**Poisson's ratio and shear modulus results for crystals that contain zirconium**

This record gives calculated Poisson's ratio and shear modulus for 10 crystals that contain zirconium. The calculations were run in UPET 0.3.1 with PET-OMat-S.

```
crystal,Poisson's ratio,shear modulus (GPa)
ZrTaC2 (P-3m1),0.22,180
Zr5HfC2N4 (Pm),0.24,146
Zr4HfN5 (R-3m),0.27,130
Zr4AlN3 (P6_3/mmc),0.24,108
ZrTiPt2Si2 (Pmn2_1),0.29,90
ZrNiRuSi2 (I-4m2),0.30,80
ZrTi6PtSi8 (Pm),0.30,65
ZrMnOsMo (I-4m2),0.36,60
ZrHf3O8 (C222),0.37,52
Zr6AlSn (Pm-3),0.31,40
```

The upper end of the Poisson's ratio range was 0.37, for ZrHf3O8. The lower end was 0.22, for ZrTaC2. Crystals with a higher shear modulus generally had a lower Poisson's ratio. Zr4HfN5 and Zr4AlN3 went against this trend. Zr4HfN5 had the higher shear modulus of the two (130 GPa against 108 GPa), yet its Poisson's ratio was higher: 0.27 against 0.24. The mean Poisson's ratio was 0.25 among the 3 crystals that contain nitrogen and 0.31 among the rest.